Change in volume per atom, distance to the site's neighbours and substitution energy of bismuth-doped crystals that contain tin

Each of the 8 bismuth-doped crystals that contain tin in this table has its change in volume per atom, distance to the site's neighbours and substitution energy given, calculated with r2SCAN in VASP 6.6.1.

\begin{tabular}{lrrrrr}
\hline
crystal & crystal structure & defect & change in volume (\%) & mean distance to neighbours (Å) & substitution energy (eV) \\
\hline
HfSnS4 & Imma & Bi-doped, cell of 24 atoms & 2.4 & 2.722 & 5.1 \\
MgSnSb2 & R3m & Bi-doped, cell of 28 atoms & 1.0 & 3.043 & 0.6 \\
Cu2ZnSnSe4 & I-4 & Bi-doped, cell of 32 atoms & 1.3 & 2.759 & 1.0 \\
ZnSnP2 & I-42d & Bi-doped, cell of 32 atoms & 1.3 & 2.686 & 1.5 \\
Si7Sn & Amm2 & Bi-doped, cell of 32 atoms & 0.3 & 2.629 & 1.1 \\
Ge3Sn3TeSe5 & P3m1 & Bi-doped, cell of 36 atoms & -0.3 & 3.140 & 0.9 \\
Si3Sn & P3m1 & Bi-doped, cell of 36 atoms & 0.5 & 2.659 & 1.1 \\
Nb3Sn & Pm-3n & Bi-doped, cell of 32 atoms & 0.4 & 2.998 & 0.7 \\
\hline
\end{tabular}

Crystals with a larger distance to the site's neighbours mostly have a lower substitution energy. Bi-doped HfSnS4 and Bi-doped Si7Sn go against this. Bi-doped HfSnS4 has the larger distance to the site's neighbours, 2.722 Å to 2.629 Å, while its substitution energy of 5.1 eV is higher than the 1.1 eV of Bi-doped Si7Sn. The substitution energy ranges from 0.6 eV for Bi-doped MgSnSb2 up to 5.1 eV for Bi-doped HfSnS4.

The energies are for neutral defects, and the reference for added or removed atoms is the pure elements.